Longitudinal speed of sound and bulk modulus of crystals of four elements

The table below lists the longitudinal speed of sound and bulk modulus of 17 crystals of four elements. All values were calculated with PBE in VASP 6.6.1.

| crystal | longitudinal speed of sound (km/s) | bulk modulus (GPa) |
|---|---|---|
| NaLiNb2O6 (R3) | 5.45 | 78 |
| Cd2Hg2SeS3 (Pmm2) | 3.41 | 50 |
| NiPtRh2Pb8 (P422) | 2.93 | 75 |
| Zn2Be2TeSe3 (Pmm2) | 4.67 | 61 |
| Li2MnCoP2 (P-4m2) | 6.06 | 78 |
| Y2NiPtSb2 (P-4m2) | 4.42 | 93 |
| LuY2ScO6 (R3) | 6.33 | 147 |
| YScAlN3 (P3m1) | 8.31 | 191 |
| Ga4Sb2AsP (Pm) | 4.42 | 54 |
| LiMgOs2O6 (R32) | 5.95 | 189 |
| ZnHgTeS (R3m) | 3.38 | 46 |
| NaLaHf2O6 (P4/mmm) | 6.17 | 168 |
| MgPbSeS (R3m) | 4.02 | 57 |
| GaInSbAs (R3m) | 3.93 | 46 |
| MgZn2SeS2 (P3m1) | 5.05 | 60 |
| BaSrHf2O6 (Cmmm) | 6.03 | 154 |
| Mg3Sn2PbSe6 (C2/m) | 4.08 | 54 |

The longitudinal speed of sound and the bulk modulus tend to go together here. In most cases, a crystal whose longitudinal speed of sound is higher also has a bulk modulus that is higher, although there can be exceptions. Ga4Sb2AsP does not follow this pattern. Its longitudinal speed of sound of 4.42 km/s is higher than the 2.93 km/s of NiPtRh2Pb8, yet its bulk modulus, 54 GPa, is lower than that of NiPtRh2Pb8 (75 GPa). Li2MnCoP2 and BaSrHf2O6 have nearly the same longitudinal speed of sound, 6.06 km/s and 6.03 km/s, but their bulk modulus differs clearly: 78 GPa against 154 GPa. If we pick out the 3 crystals that contain yttrium, their mean longitudinal speed of sound comes to 6.35 km/s. The others have a mean longitudinal speed of sound of 4.68 km/s. Among these crystals, the longitudinal speed of sound is highest for YScAlN3, where it reaches 8.31 km/s. It is lowest for NiPtRh2Pb8, at 2.93 km/s.